**Computed minimum optical phonon frequency, maximum zone-centre phonon frequency without LO shift and mean nearest-neighbour distance for crystals of space group Imm2**

Each row of the table is one of 9 crystals of space group Imm2, and the columns give the minimum optical phonon frequency, maximum zone-centre phonon frequency without LO shift and mean nearest-neighbour distance. These values were obtained by calculation with SevenNet-l3i5 in SevenNet.

```
crystal	min. optical phonon at Γ (cm⁻¹)	max. phonon at Γ, no LO shift (cm⁻¹)	mean nearest-neighbour distance (Å)
GeBi2Te2Se2	-103	164.9	2.822
GeSb2Te2Se2	-98	182.2	2.770
HfTi2WO8	-89	720.6	1.975
CoCu3Pt3	34	239.5	2.502
Ge9Pb	37	225.2	2.519
Zn5TeSe3S	42	270.3	2.479
HfAl2Cu2SnO8	47	692.0	1.982
CoNiPt	134	228.2	2.566
CoNiCu	163	263.1	2.473
```

- The largest mean nearest-neighbour distance belongs to GeBi2Te2Se2 (2.822 Å), the smallest to HfTi2WO8 (1.975 Å).
- Sort the rows by maximum zone-centre phonon frequency without LO shift and the mean nearest-neighbour distance mostly drops as you go, so a higher maximum zone-centre phonon frequency without LO shift usually means a smaller mean nearest-neighbour distance.
- Not every pair follows this rule. Zn5TeSe3S has a higher maximum zone-centre phonon frequency without LO shift than CoNiCu (270.3 cm⁻¹ against 263.1 cm⁻¹), yet its mean nearest-neighbour distance is larger: 2.479 Å against 2.473 Å.

Look first for negative entries among the phonon frequencies. Each one stands for an imaginary frequency, which shows that this form of the structure is not stable.